### A table of computed maximum shift of a host atom, gap between filled and empty levels and defect formation energy for point defects in crystals that contain aluminium

We calculated the maximum shift of a host atom, gap between filled and empty levels and defect formation energy of 13 point defects in crystals that contain aluminium with PBE+D3(BJ). The runs were done in VASP. The table below collects the results.

| crystal | crystal structure | defect | max. shift of a host atom (Å) | gap between filled and empty levels (eV) | defect formation energy (eV) |
|---|---|---|---|---|---|
| MgAl2SiO6 | P-3m1 | Mg-on-Al antisite, cell of 40 atoms | 0.11 | 0.0 | 2.84 |
| Al2AsPO8 | P222 | O vacancy (next to 1 Al and 1 As), cell of 23 atoms | 1.55 | 3.6 | 0.20 |
| AlAs | zinc blende | As-on-Al antisite, cell of 32 atoms | 0.14 | 0.4 | 1.43 |
| AlBPN | P-6m2 | B-on-Al antisite, cell of 48 atoms | 0.29 | 0.1 | 1.22 |
| AlSbSe3 | P3m1 | Al interstitial, cell of 36 atoms | 1.78 | 0.0 | 0.17 |
| ZnAl2SiO6 | P-3m1 | Si-on-Zn antisite, cell of 40 atoms | 0.35 | 0.0 | 0.19 |
| AlHO2 | Cmc2_1 | H vacancy, +0.8% biaxial strain in the (010) plane, cell of 31 atoms | 0.14 | 0.1 | 3.10 |
| Al2TeC | R3m | H interstitial, cell of 29 atoms | 0.82 | 0.0 | -0.09 |
| Al4TeSeS2 | P3m1 | Al vacancy (site 4 of 4), cell of 31 atoms | 1.73 | 0.0 | 0.64 |
| Al2TeSe | R3m | Te-on-Se antisite, cell of 28 atoms | 0.14 | 0.8 | 0.62 |
| AlPSe2S2 | P-4 | P vacancy, cell of 23 atoms | 0.75 | 0.0 | 3.90 |
| Al2GaB3P3N3 | P-62m | P vacancy, cell of 35 atoms | 0.11 | 0.0 | 6.15 |
| Al2SeS | R3m | S interstitial, cell of 29 atoms | 0.95 | 1.4 | -0.99 |

We observe an inverse trend between the maximum shift of a host atom and the defect formation energy. Exceptions may occur. An exception appears for the P vacancy in AlPSe2S2 and the Te-on-Se antisite in Al2TeSe. Their maximum shifts of a host atom are 0.75 Å and 0.14 Å, so the maximum shift of a host atom of the P vacancy in AlPSe2S2 is larger. Their defect formation energies are 3.90 eV and 0.62 eV, so the defect formation energy of the P vacancy in AlPSe2S2 is higher. For the 4 crystals that contain phosphorus, the defect formation energy averages 2.87 eV. For the others, it averages 0.88 eV. Defect energies are for neutral defects. Atoms are exchanged with the pure elements.